We collect here the density of states near the Fermi level and elastic constant C44 of 12 crystals of two elements. Each value was computed with r2SCAN using VASP 6.6.1.

```
crystal               DOS within 0.2 eV of the Fermi level (states/eV per atom)  C44 (GPa)
GeSn (rock salt)                                                          0.512       12.9
TiGe (rock salt)                                                          0.254       13.9
Li3Ge (Fm-3m)                                                             0.325       45.8
Al2Ir (antifluorite)                                                      0.398       49.4
AlCu3 (Cu3Au type)                                                        0.290       99.5
NbS (I4_1md)                                                              0.544      101.0
HfAl (P4/mmm)                                                             0.655      108.4
IrO2 (rutile)                                                             0.491      113.5
MnSi2 (P4/mmm)                                                            0.542      116.2
InW3 (Fm-3m)                                                              0.664      145.6
AlNi3 (Cu3Au type)                                                        0.578      150.6
PtRu3 (Cu3Au type)                                                        0.972      243.1
```

The data show a tendency for the density of states near the Fermi level and the elastic constant C44 to move together. A crystal with a higher density of states near the Fermi level mostly has a higher elastic constant C44. GeSn runs against this tendency when compared with AlCu3. Its density of states near the Fermi level is higher, with 0.512 states/eV per atom as opposed to 0.290 states/eV per atom. Its elastic constant C44, however, is lower, with 12.9 GPa as opposed to 99.5 GPa. Across the table, the density of states near the Fermi level is highest for PtRu3 and lowest for TiGe. The two values are 0.972 states/eV per atom and 0.254 states/eV per atom.